### The outward shift of the neighbours, maximum shift of a host atom, defect formation energy and density of states near the Fermi level of point defects in crystals that contain silicon from calculation

For 9 point defects in crystals that contain silicon, the table gives the outward shift of the neighbours, maximum shift of a host atom, defect formation energy and density of states near the Fermi level as calculated with PBE in the unnamed plane-wave code.

| crystal | crystal structure | defect | mean outward shift of neighbours (Å) | max. shift of a host atom (Å) | defect formation energy (eV) | DOS within 0.4 eV of the Fermi level (states/eV per atom) |
|---|---|---|---|---|---|---|
| Ti2CoNiSi8 | Cmmm | Ti vacancy, cell of 23 atoms | -0.05 | 0.1 | 3.9 | 0.4 |
| HfTi7Si8 | Pm | Ti vacancy (site 6 of 7), cell of 31 atoms | -0.07 | 0.1 | 3.3 | 0.5 |
| Ni2PdPtSi4 | Pm | Si-on-Pt antisite, cell of 32 atoms | 0.00 | 0.2 | 3.0 | 0.4 |
| WMoSi3Ge | Amm2 | W-on-Ge antisite, cell of 36 atoms | 0.00 | 0.0 | 2.9 | 0.3 |
| Co2NiSi6 | Immm | Si vacancy (4-fold site), cell of 35 atoms | -0.10 | 0.1 | 2.1 | 0.3 |
| Co3NiSi8 | Pmmm | Si vacancy (next to 3 Co, 1 Ni and 6 Si), cell of 23 atoms | -0.02 | 0.1 | 2.1 | 0.3 |
| LiRh2Si2 | P4/mbm | Si vacancy, cell of 29 atoms | -0.08 | 0.5 | 1.0 | 0.3 |
| Si2GeSnC2 | P3m1 | C vacancy (next to 1 Si), cell of 23 atoms | -0.09 | 0.1 | 0.7 | 0.2 |
| Si2GeSn | R3m | Ge-on-Sn antisite, cell of 52 atoms | -0.14 | 0.1 | -0.4 | 0.1 |

As a tendency, a higher density of states near the Fermi level is found together with a higher defect formation energy. Against this tendency, the Ti vacancy in Ti2CoNiSi8 has a higher defect formation energy than the Ti vacancy in HfTi7Si8 (3.9 eV and 3.3 eV) and still a lower density of states near the Fermi level (0.4 states/eV per atom and 0.5 states/eV per atom). Among these crystals, the Ti vacancy in Ti2CoNiSi8 has the highest defect formation energy, at 3.9 eV, and the Ge-on-Sn antisite in Si2GeSn the lowest defect formation energy, at -0.4 eV. For the 3 crystals that contain germanium, the mean defect formation energy is 1.1 eV, compared with 2.6 eV for the rest. Energies are reported for neutral defects, taking the pure elements as the source and sink of atoms.